**Calculated band gaps of crystals of space group Cmmm that contain oxygen**

The table lists band gaps for 11 crystals of space group Cmmm that contain oxygen, calculated with PBE in Quantum ESPRESSO 7.5. A prior relaxation with PBEsol supplies the structures used here. The mean atomic mass is not a calculated result. It follows from the formula.

```
crystal     mean atomic mass (u)  band gap (eV)
GeSn3O8                     46.4          0.956
ZrTiO4                      33.8          2.169
NbCrO4                      34.8          0.000
NbVO4                       34.6          0.000
NbRuO4                      43.0          0.000
HfVO4                       48.9          0.000
ZrSi3O8                     25.3          2.976
Ta2O5                       63.1          2.244
Sr3Hf2SnO9                  58.8          4.049
Ge3SnO8                     38.7          1.201
TaWO4                       71.5          0.000
```

No clear trend links mean atomic mass to band gap in this table. The mean band gap is 0.000 eV for the 3 crystals that contain niobium and 1.699 eV for all others.

With PBE, calculated band gaps tend to fall below measured values.